### Crystals that contain nitrogen: formation energy, mean nearest-neighbour distance and density

We ran MACE-MPA-0 calculations in MACE 0.3.16 on 10 crystals that contain nitrogen, and what you see in the table are the resulting formation energy, mean nearest-neighbour distance and density. Unlike the other values, the mean atomic mass doesn't come from a calculation. The formula fixes it.

```
crystal      structure  mean atomic mass (u)  formation energy (eV/atom)  mean nearest-neighbour distance (Å)  density (g/cm³)
Ta2WMoN4          Pmm2                 87.21                     −0.6988                                2.187           13.951
Ta2AlN3            P-6                 71.82                     −0.8541                                2.073           11.088
Ta2NbVC2N2        P3m1                 69.72                     −0.5917                                2.195           10.738
CrWN2             P3m1                 65.96                     −0.3539                                2.090           11.909
TiTaNb4N6         P3m1                 57.04                     −1.1509                                2.211            8.814
Nb4Mo2C3N3        P3m1                 53.46                     −0.5444                                2.182            8.214
SiGe3Sn2N8        C2/m                 42.53                     −0.0445                                1.959            6.432
Sc2InN3           Amm2                 41.13                     −1.1657                                2.156            4.908
Cs2CdFeC6N6      Fm-3m                 36.89                     −0.2194                                1.627            3.125
Sc4CN3           Pm-3m                 29.23                     −1.4902                                2.289            4.047
```

Among these crystals, SiGe3Sn2N8 has the highest formation energy, −0.0445 eV/atom, while Sc4CN3 has the lowest, −1.4902 eV/atom. If you sort by mean nearest-neighbour distance, the formation energy mostly goes down, so a larger mean nearest-neighbour distance tends to come with a lower formation energy. Not every crystal fits, though. Ta2NbVC2N2 has a mean nearest-neighbour distance of 2.195 Å against 2.156 Å for Sc2InN3, but its formation energy, at −0.5917 eV/atom, is higher than the −1.1657 eV/atom of Sc2InN3. Another case of the same kind is Nb4Mo2C3N3 next to Ta2AlN3. Here Nb4Mo2C3N3 sits at 2.182 Å in mean nearest-neighbour distance and Ta2AlN3 at 2.073 Å, so Nb4Mo2C3N3 is the one whose mean nearest-neighbour distance is larger. Even so, Nb4Mo2C3N3 has a formation energy of −0.5444 eV/atom, which is higher than the −0.8541 eV/atom of Ta2AlN3. If you look at Nb4Mo2C3N3 and Sc2InN3, the mean nearest-neighbour distance is close, 2.182 Å versus 2.156 Å, but the formation energy is −0.5444 eV/atom versus −1.1657 eV/atom, which is a clear difference.